The table lists Debye temperature, shear modulus and maximum zone-centre phonon frequency without LO shift for 11 crystals of space group C2/c. All values were calculated at the PET-OMat-S level with UPET.

```
crystal    elastic Debye temperature (K)  shear modulus (GPa)  max. phonon at Γ, no LO shift (cm⁻¹)
HfTi2N3                            611.5               136.59                                 634.6
SrNiSi2O6                          566.3                63.72                                 997.0
ZnNiSi2O6                          545.3                55.78                                1038.1
CdNiSi2O6                          493.6                52.76                                 978.9
YIn2N3                             482.4                88.63                                 553.1
FeAs4                              391.3                62.86                                 290.2
Ni2Pd                              370.3                65.59                                 264.0
BiO2                               261.7                33.74                                 623.8
KFeTe2                             113.2                 5.20                                 247.4
RbFeTe2                            108.5                 5.31                                 242.0
CsFeTe2                             89.0                 3.87                                 239.0
```

Maximum zone-centre phonon frequency without LO shift and Debye temperature tend to rise together across the table. ZnNiSi2O6 departs from the tendency relative to HfTi2N3: maximum zone-centre phonon frequency without LO shift 1038.1 cm⁻¹ against 634.6 cm⁻¹, Debye temperature 545.3 K against 611.5 K. Its Debye temperature is thus lower although its maximum zone-centre phonon frequency without LO shift is higher. Of all entries, ZnNiSi2O6 has the highest maximum zone-centre phonon frequency without LO shift, at 1038.1 cm⁻¹, and CsFeTe2 the lowest, at 239.0 cm⁻¹. Similar maximum zone-centre phonon frequency without LO shift does not imply similar Debye temperature: HfTi2N3 has 634.6 cm⁻¹ and 611.5 K, BiO2 has 623.8 cm⁻¹ and 261.7 K. For KFeTe2 247.4 cm⁻¹, RbFeTe2 242.0 cm⁻¹, CsFeTe2 239.0 cm⁻¹, where only one element changes down its group, each step lowers maximum zone-centre phonon frequency without LO shift. These calculations do not show whether all of these crystals can be made. Some exist only on paper.